The values in the table were obtained from LDA calculations in CP2K 2026.2 and cover the density, formation energy and volume per atom of 17 crystals of two elements. No calculation was needed for the mean atomic mass, which followed from the formula.

| crystal | structure | density (g/cm³) | mean atomic mass (u) | formation energy (eV/atom) | volume per atom (Å³) |
|---|---|---|---|---|---|
| Cd2Ge | antifluorite | 7.4 | 99.1 | 0.142 | 22.108 |
| InAs | rock salt | 7.1 | 94.9 | −0.075 | 22.181 |
| MgI2 | P4/mmm | 3.2 | 92.7 | −0.811 | 48.600 |
| ZnSn | Pbca | 6.9 | 92.0 | 0.180 | 22.019 |
| Al3Ag5 | C2 | 8.2 | 77.5 | −0.088 | 15.751 |
| Si7Sn5 | P3m1 | 4.4 | 65.8 | 0.171 | 24.714 |
| Mg3Sb2 | Pn-3m | 3.7 | 63.3 | −0.177 | 28.726 |
| ZnS | wurtzite | 4.3 | 48.7 | −0.942 | 18.713 |
| ZnS | P6_3mc | 4.3 | 48.7 | −0.945 | 18.708 |
| CoSi | CsCl type | 7.1 | 43.5 | −0.435 | 10.179 |
| ScP | rock salt | 3.6 | 38.0 | −1.633 | 17.631 |
| Al2Ni | antifluorite | 4.4 | 37.6 | −0.454 | 14.291 |
| Al3Cu | Cu3Au type | 4.2 | 36.1 | −0.046 | 14.239 |
| Si5Ge | Cmc2_1 | 2.8 | 35.5 | 0.116 | 21.389 |
| GaSi11 | Cm | 3.5 | 31.6 | 0.247 | 14.975 |
| Al4O3 | P2_1/m | 3.1 | 22.3 | −2.072 | 11.911 |
| ZrH4 | Cmcm | 3.4 | 19.1 | −0.358 | 9.186 |

Of the crystals in the table, MgI2 had the largest volume per atom, at 48.600 Å³, and ZrH4 the smallest volume per atom, at 9.186 Å³. Crystals with a higher mean atomic mass mostly had a larger volume per atom as well. Against this tendency, Al3Ag5 had a higher mean atomic mass than Si5Ge (77.5 u against 35.5 u) but a volume per atom that was smaller (15.751 Å³ against 21.389 Å³). A nearly equal mean atomic mass did not mean a similar volume per atom: MgI2 (92.7 u) and ZnSn (92.0 u) gave a volume per atom of 48.600 Å³ and 22.019 Å³, respectively. The volumes from LDA were probably slightly smaller than measured ones, which made the densities slightly too high.